Calculations with r2SCAN in VASP 6.6.1 gave the lattice parameter a and minimum direct gap for 7 crystals of space group I-43m that contain selenium, which are tabulated below.

```
crystal    a (Å)  minimum direct gap (eV)
TaTl3Se4  7.9751                     2.57
VTl3Se4   7.8239                     1.83
Na3SbSe4  7.4948                     1.42
Na3AsSe4  7.3590                     0.92
Na3VSe4   7.3358                     0.88
Na3PSe4   7.2975                     1.53
VAg3Se4   6.9775                     0.18
```

Across the table, the lattice parameter a and the minimum direct gap mostly increased together. The tendency did not hold for Na3AsSe4 compared with Na3PSe4: with a larger lattice parameter a (7.3590 Å against 7.2975 Å), Na3AsSe4 had a smaller minimum direct gap, 0.92 eV against 1.53 eV. Replacing one element by the next member of its group did not change the minimum direct gap in a single direction: Na3PSe4 1.53 eV, Na3AsSe4 0.92 eV, Na3SbSe4 1.42 eV.